This entry collects calculated values of the effective hole mass, band gap and effective electron mass for 11 crystals of four elements. All calculations were carried out in VASP 6.6.1 at the PBEsol level.

```
crystal,hole mass (mₑ),band gap (eV),electron mass (mₑ)
ScTaPb2O6 (Imm2),0.54,2.70,0.321
Ba3HfGeO7 (I4mm),4.46,2.48,0.610
AlGa5As4P2 (Pmm2),0.15,1.04,0.071
Zn5TeSe3S (Imm2),0.24,1.02,0.101
Ba2Na3SrP3 (Amm2),0.30,0.96,0.330
Zr2CdHgS6 (R32),0.85,0.79,0.389
MgZrTlIr (F-43m),0.49,0.68,1.073
KNa3In4Te8 (P422),0.48,0.60,0.212
MgCd2HgSe4 (Cm),0.17,0.52,0.062
Sr2Ca2GeSn (Pmn2_1),0.36,0.32,0.197
Ga5SbAs3P (Cm),0.07,0.32,0.030
```

Among the crystals listed, MgZrTlIr has the largest effective electron mass, at 1.073 mₑ, and Ga5SbAs3P the smallest, at 0.030 mₑ. Crystals with a larger effective electron mass tend, on the whole, to have a larger effective hole mass as well. One departure from this pattern concerns Ba2Na3SrP3 and KNa3In4Te8. The effective electron mass of Ba2Na3SrP3 is larger (0.330 mₑ against 0.212 mₑ), while its effective hole mass is smaller (0.30 mₑ against 0.48 mₑ). Calculations of this kind do not establish whether all of these crystals can be made, and some of them exist only on paper.